Band gaps in crystals of three elements

I calculated the band gaps of 10 crystals of three elements with HSE06, using VASP, and the table lists the results. Before these calculations I relaxed the crystal structures with a different method, PBE. Mean atomic masses are taken from the formula of each crystal. They are not calculated results.

| crystal | structure | mean atomic mass (u) | band gap (eV) |
|---|---|---|---|
| RbNbO3 | cubic perovskite | 45.27 | 2.6 |
| CeTeO | P3m1 | 94.57 | 0.0 |
| Zr3HfO8 | Pmmm | 48.35 | 5.0 |
| K2PtCl6 | Fm-3m | 54.00 | 3.2 |
| MgCd3F8 | Immm | 42.79 | 5.5 |
| NaHO | P4/nmm | 13.33 | 4.5 |
| SiSeS | I2_12_12_1 | 46.37 | 3.5 |
| SrTiO3 | P4mm | 36.70 | 3.2 |
| SrAl2S4 | Cccm | 38.55 | 5.0 |
| Al2PN | Pmc2_1 | 24.74 | 1.4 |

Knowing the mean atomic mass of a crystal in this table tells little about its band gap.